Calculations with PBE in the unnamed plane-wave code were made for 10 crystals of space group I4/mmm that contain arsenic, and the volume per atom and density obtained from them are listed below. The mean atomic mass listed in the table followed from the formula alone, not from the calculations.

| crystal | volume per atom (Å³) | mean atomic mass (u) | density (g/cm³) |
|---|---|---|---|
| Cd2As | 22.49 | 99.91 | 7.4 |
| SnAs2 | 22.61 | 89.52 | 6.6 |
| SbAs3 | 21.93 | 86.63 | 6.6 |
| Ga3As | 19.56 | 71.02 | 6.0 |
| In3Sb2As | 31.52 | 110.48 | 5.8 |
| GaAs2 | 24.16 | 73.19 | 5.0 |
| KAs3 | 22.65 | 65.97 | 4.8 |
| AlAs2 | 21.22 | 58.94 | 4.6 |
| BAs2 | 19.43 | 53.55 | 4.6 |
| Mg2As | 23.09 | 41.18 | 3.0 |

The highest density in the table was that of Cd2As, 7.4 g/cm³, and the lowest was that of Mg2As, 3.0 g/cm³. Where the density was higher, the mean atomic mass was mostly higher too. An exception was found in SbAs3 and In3Sb2As. Although the density was higher for SbAs3 (6.6 g/cm³) than for In3Sb2As (5.8 g/cm³), the mean atomic mass of SbAs3 was lower: 86.63 u against 110.48 u. The lower density of In3Sb2As came from the space its atoms occupied. Its volume per atom of 31.52 Å³ exceeded the 21.93 Å³ of SbAs3 by enough to outweigh the heavier atoms of In3Sb2As, as density is the mean atomic mass divided by that volume.